Films with (0001) faces and their calculated work function and density of states near the Fermi level

Each of the 11 films with (0001) faces in the table was calculated with r2SCAN using GPAW 26.7.0, and the columns give their work function and density of states near the Fermi level. Before these calculations, the structures were relaxed with a different method, PBE.

```
crystal,crystal structure,film,work function (eV),DOS within 0.2 eV of the Fermi level (states/eV per atom)
Au(0001),hcp,21.9 Å,5.18,0.3
Re(0001),P6_3/mmc,6.7 Å,5.12,1.0
TiTa(0001),–,"9 Å, Ta at the surface",4.99,1.7
Ag2Au(0001),CdI2 type,21.7 Å,4.54,0.3
Ag(0001),P6_3/mmc,7.3 Å,4.44,0.3
NbGe2(0001),P6_222,4.5 Å,4.30,0.7
Al2Cu(0001),CdI2 type,18.7 Å,4.30,0.4
Hf3Sb(0001),P6_3/mmc,10.3 Å,4.12,0.7
CuS(0001),P6_3/mmc,22.0 Å,3.76,0.2
Zr(0001),P6/mmm,8.4 Å,3.37,1.2
Li5Sn2(0001),R-3m,6.6 Å,2.83,0.4
```

Of the crystals listed, Au(0001) has the largest work function, 5.18 eV, and Li5Sn2(0001) the smallest, 2.83 eV. For these crystals, the density of states near the Fermi level and the work function appear to be unrelated.